# Formation energies of crystals of space group P3m1 that contain oxygen

We calculated the formation energies of 10 crystals of space group P3m1 that contain oxygen with MACE-MPA-0, using MACE 0.3.16. The results are collected in the table. Unlike the other columns, the mean atomic mass followed directly from the formula.

\begin{tabular}{lrr}
\hline
crystal & mean atomic mass (u) & formation energy (eV/atom) \\
\hline
MgZnCdO3 & 42 & -1.7807 \\
LaScO3 & 46 & -3.4933 \\
Mg3Zn2CdO6 & 34 & -2.0654 \\
ScInO3 & 42 & -2.5875 \\
ZrHfTaO6 & 61 & -3.2455 \\
Rb2KTa3O9 & 60 & -2.7494 \\
GeSn3O8 & 46 & -1.4238 \\
InCdCuO3 & 56 & -1.0283 \\
MgCd3O4 & 53 & -1.5143 \\
MgHg3S3O & 92 & -0.5450 \\
\hline
\end{tabular}

The formation energy ranged from -3.4933 eV/atom for LaScO3 to -0.5450 eV/atom for MgHg3S3O. In this table, the formation energy and the mean atomic mass showed no clear relation to each other.